**Table of band gaps for a set of crystals that contain oxygen**

This table brings together the band gaps of 10 crystals that contain oxygen. The numbers come from calculations with HSE06 in the unnamed plane-wave code. Structural relaxation was done in a separate step with r2SCAN, ahead of these calculations. The column with the mean atomic mass needs no calculation, since it follows from the chemical formula.

| crystal | structure | mean atomic mass (u) | band gap (eV) |
|---|---|---|---|
| Ga2O3 | Pna2_1 | 37.5 | 4.28 |
| TaNbO5 | Cmmm | 50.6 | 2.69 |
| YTaO4 | C2/c | 55.6 | 5.75 |
| Ba2GeO4 | I4/mmm | 58.8 | 4.14 |
| TaSbO5 | Cmmm | 54.7 | 2.25 |
| Bi2SO2 | Pnnm | 96.4 | 1.57 |
| TaNbGa2O8 | Cm | 45.1 | 5.25 |
| ZrHfPb2O6 | P4/mmm | 78.0 | 3.49 |
| ScAlO3 | R3c | 24.0 | 6.65 |
| TiGeO4 | F-43m | 30.7 | 6.18 |

As a rule, though not without exceptions, a crystal with a larger band gap in this table has a lower mean atomic mass. An exception to this trend shows up with YTaO4 and Ga2O3. Although YTaO4 has the larger band gap of the two (5.75 eV against 4.28 eV), its mean atomic mass is higher, at 55.6 u against 37.5 u. ScAlO3 stands out with the largest band gap in the table (6.65 eV), and Bi2SO2 has the smallest band gap (1.57 eV).